### Computed volume per atom and elastic constant C44 of crystals of space group P-43m

All values in the table come from Stillinger-Weber calculations in LAMMPS, and they cover the volume per atom and elastic constant C44 of 17 crystals of space group P-43m.

| crystal | volume per atom (Å³) | C44 (GPa) |
|---|---|---|
| Hg4TeSe3 | 29.48 | 21 |
| Hg4Te3Se | 32.25 | 19 |
| Zn4SeS3 | 20.81 | 37 |
| Zn3CdSe4 | 23.90 | 35 |
| Zn3CdS4 | 21.08 | 42 |
| Zn4TeSe3 | 24.31 | 39 |
| ZnCd3Te4 | 32.52 | 24 |
| Cd3HgSe4 | 27.80 | 32 |
| Hg4SeS3 | 25.85 | 28 |
| Zn4Te3Se | 26.89 | 30 |
| Zn3CdTe4 | 29.68 | 25 |
| Cd4Te3Se | 32.33 | 26 |
| ZnCd3S4 | 23.54 | 43 |
| Cd3HgS4 | 24.91 | 42 |
| ZnCd3Se4 | 26.40 | 36 |
| CdHg3Te4 | 33.77 | 19 |
| Cd3HgTe4 | 33.91 | 22 |

Cd3HgTe4 has the largest volume per atom in the table, at 33.91 Å³, and Zn4SeS3 the smallest, at 20.81 Å³. Crystals with a higher elastic constant C44 mostly have a smaller volume per atom, though not in every case. Compare Cd4Te3Se with Hg4TeSe3. The elastic constant C44 of Cd4Te3Se is higher (26 GPa against 21 GPa), and still its volume per atom of 32.33 Å³ is larger than that of Hg4TeSe3, which is 29.48 Å³. With one element moving down its group, as in Zn3CdS4 21.08 Å³, Zn3CdSe4 23.90 Å³, Zn3CdTe4 29.68 Å³, the volume per atom rises throughout.